## Table of band gap, lattice parameter c and lattice parameter b: crystals of space group P-1 that contain nitrogen

For each of 9 crystals of space group P-1 that contain nitrogen, the table lists the band gap, lattice parameter c and lattice parameter b. These are computed values, obtained with r2SCAN+D4 as implemented in the unnamed plane-wave code.

```
crystal      band gap (eV)   c (Å)   b (Å)
HgH4C3I2N            2.528  10.968  8.5008
HgH4C3Br2N           2.807  10.381  8.3566
HgH4C3NCl2           2.972  10.009  8.0726
H6C14SN2OF2          0.350  11.558  7.8965
HgH4C3NF2            2.777   8.538  7.1985
Te2H3C4NO            0.000  11.514  6.8643
H3Se2C4NO            0.862  10.617  6.0431
HC4BrN               1.626  11.043  6.0407
H3C4S2NO             1.309  10.636  5.4743
```

- The lattice parameter c ranges from 8.538 Å for HgH4C3NF2 to 11.558 Å for H6C14SN2OF2.
- On the whole, a larger lattice parameter c goes together with a smaller band gap in this table.
- One exception is HgH4C3I2N. Its lattice parameter c is larger than that of H3Se2C4NO (10.968 Å against 10.617 Å), and still its band gap, at 2.528 eV, is larger than that of H3Se2C4NO, at 0.862 eV.
- If we separate the 4 crystals that contain mercury from the rest, their mean lattice parameter c is 9.974 Å, against 11.074 Å for the rest.